# Change in volume per atom and distance to the site's neighbours of point defects in crystals that contain oxygen

We calculate the change in volume per atom and distance to the site's neighbours of 9 point defects in crystals that contain oxygen with CHGNet 0.3.0, using the chgnet package, and collect the results in the table below.

```
crystal,crystal structure,defect,change in volume (%),mean distance to neighbours (Å)
AlGaO3,Cc,"N-doped, cell of 40 atoms",0.367,1.86
Ba3SiO5,I4/mcm,"Ge-doped, cell of 72 atoms",0.596,1.78
Mg4ZnO5,C2/m,8.33% Li,-0.614,2.18
PbTiO3,I4/m,12.5% V,-0.062,1.91
TaInO4,P2/c,3.12% P,2.454,2.49
HfO2,Pca2_1,6.25% N,0.448,2.15
Cd4SiSnO8,F-43m,12.5% Al,-3.813,2.03
Ga2O3,C2/m,"Fe-doped, cell of 40 atoms",0.319,2.05
BeO,wurtzite,2.78% P,3.614,1.96
```

The change in volume per atom ranges from -3.813 % for Cd4SiSnO8 with 12.5% Al to 3.614 % for BeO with 2.78% P. The change in volume per atom and the distance to the site's neighbours show no clear relation in this table.